**A table of crystals that contain aluminium with their elastic constant C33 and bulk modulus**

Below are 18 crystals that contain aluminium. Their elastic constant C33 and bulk modulus come from MACE-MPA-0 calculations carried out in MACE 0.3.16.

| crystal | structure | C33 (GPa) | bulk modulus (GPa) |
|---|---|---|---|
| AlAgS2 | I-42d | 65.8 | 59 |
| Y2Al5In | I4/mmm | 121.8 | 68 |
| TiAlAg | P3m1 | 176.9 | 94 |
| Al3In3As2N4 | P3m1 | 188.2 | 100 |
| Zr4AlCdC2 | P-6m2 | 160.4 | 110 |
| Ca2AlAuO4 | P4/mmm | 172.6 | 116 |
| Al2Cd3O6 | R3m | 288.4 | 126 |
| TiAlCu | I4mm | 199.6 | 128 |
| Mg2AlIn3O8 | R-3m | 261.9 | 140 |
| AlGa3Cu4O8 | P-3m1 | 420.4 | 143 |
| Al3NiPt | P3m1 | 304.1 | 147 |
| Mg3AlGaO6 | R3m | 255.4 | 148 |
| AlCoCu | I4mm | 184.9 | 151 |
| LiAlO2 | R-3m | 276.8 | 158 |
| Al3CuPt4 | P3m1 | 317.0 | 167 |
| Ta2Al3Cu | R-3m | 329.7 | 179 |
| NbAlCo2 | P4/mmm | 350.1 | 202 |
| AlGaO3 | R32 | 372.6 | 223 |

The highest bulk modulus belongs to AlGaO3, at 223 GPa. The lowest belongs to AlAgS2, at 59 GPa. The bulk modulus and the elastic constant C33 tend to rise together: a higher bulk modulus usually means a higher elastic constant C33. The tendency does not hold for AlCoCu and Al2Cd3O6. Although AlCoCu has the higher bulk modulus, 151 GPa compared with 126 GPa, its elastic constant C33 of 184.9 GPa is lower than the 288.4 GPa of Al2Cd3O6. The 3 crystals that contain gallium have a mean bulk modulus of 171 GPa, the others one of 130 GPa.